Each row holds one of 9 crystals of space group R3. The columns give the longitudinal speed of sound, density, heat capacity at 300 K and elastic constant C12, calculated with PET-OMAD-S in UPET.

| crystal | longitudinal speed of sound (km/s) | density (g/cm³) | isobaric heat capacity at 300 K (J/(K·mol of atoms)) | C12 (GPa) |
|---|---|---|---|---|
| Co3PtSi4 | 6.16 | 8.8 | 22.3 | 167 |
| Co3IrSi4 | 6.42 | 8.9 | 22.0 | 166 |
| Co3PdSi4 | 6.79 | 7.2 | 22.2 | 150 |
| Co3NiSi4 | 7.37 | 6.8 | 21.7 | 146 |
| MgZnGe2O6 | 7.08 | 5.6 | 18.5 | 145 |
| MgCdGe2O6 | 6.62 | 6.0 | 18.9 | 143 |
| Co4Si3Ge | 6.92 | 7.5 | 22.1 | 139 |
| Ni4Si3Ge | 5.54 | 7.0 | 23.5 | 136 |
| Ru4Si3Ge | 5.86 | 8.8 | 22.3 | 134 |

- The longitudinal speed of sound mostly falls as the heat capacity at 300 K rises. Crystals with a higher heat capacity at 300 K usually show a lower longitudinal speed of sound.
- Co3PdSi4 and Co3IrSi4 form an exception. The heat capacity at 300 K of Co3PdSi4 is 22.2 J/(K·mol of atoms), against 22.0 J/(K·mol of atoms) for Co3IrSi4. The longitudinal speed of sound of Co3PdSi4 is 6.79 km/s, which is higher than the 6.42 km/s of Co3IrSi4.
- Consider the series Co3NiSi4 7.37 km/s, Co3PdSi4 6.79 km/s, Co3PtSi4 6.16 km/s. One element moves down its group, and the longitudinal speed of sound falls at every step.